Below are 8 crystals of space group Fm-3m. Their volume per atom and density come from r2SCAN calculations run in the unnamed plane-wave code.

```
crystal,volume per atom (Å³),density (g/cm³)
La2TiZnO6,12.138,6.663
GaGe3,18.478,6.462
ZrGe2SnO6,13.361,5.607
In3Au,23.613,9.518
Mg2ZrHfO6,13.464,5.110
InPd7,15.412,11.579
Sr2ZrGeO6,12.444,5.806
TiCu7,12.210,8.376
```

The density is highest for InPd7 (11.579 g/cm³) and lowest for Mg2ZrHfO6 (5.110 g/cm³). Knowing the density of a crystal in this set says little about its volume per atom. Density in g/cm³ = 1.6605 × (mean atomic mass in u) / (volume per atom in Å³). Taking only the 4 crystals that contain oxygen, the mean density comes to 5.796 g/cm³, against 8.984 g/cm³ for the remaining ones.

Not all of these crystals are necessarily possible to make. The calculations do not settle that, and some exist only on paper.